For 8 crystals that contain calcium we calculated the Poisson's ratio, Young's modulus, transverse speed of sound and mean nearest-neighbour distance with SevenNet-l3i5 in SevenNet, and the table collects those values.

```
crystal             Poisson's ratio  Young's modulus (GPa)  transverse speed of sound (km/s)  mean nearest-neighbour distance (Å)
Ca2BiSbO6 (C2/m)              0.330                    130                             2.889                                2.115
Ca2TiTeO6 (C2/m)              0.314                    164                             3.698                                2.076
Ca2HfTeO6 (C2/m)              0.298                    168                             3.323                                2.143
Ca2ZrTeO6 (C2/m)              0.305                    160                             3.606                                2.167
Sr3Ca5 (I4/mmm)               0.304                     16                             1.749                                4.046
CaHf2SnO6 (P4/mmm)            0.291                    209                             3.340                                2.221
SrCa3 (Cu3Au type)            0.295                     17                             1.860                                4.003
Ca2ZrTiO6 (C2/m)              0.283                    210                             4.421                                2.067
```

A crystal with a higher transverse speed of sound here usually also has a higher Young's modulus, though it isn't a strict rule. Not every crystal fits, though. Ca2TiTeO6 has a transverse speed of sound of 3.698 km/s against 3.340 km/s for CaHf2SnO6, but its Young's modulus, at 164 GPa, is lower than the 209 GPa of CaHf2SnO6. There is another exception in Ca2ZrTeO6 and Ca2HfTeO6. Of the two, Ca2ZrTeO6 has the higher transverse speed of sound, 3.606 km/s against 3.323 km/s, yet its Young's modulus is lower than that of Ca2HfTeO6: 160 GPa compared with 168 GPa. The Young's modulus spans from 16 GPa for Sr3Ca5 up to 210 GPa for Ca2ZrTiO6. Take Ca2TiTeO6 164 GPa, Ca2ZrTeO6 160 GPa, Ca2HfTeO6 168 GPa. Only one element changes, down the group, and the Young's modulus shows no steady rise or fall.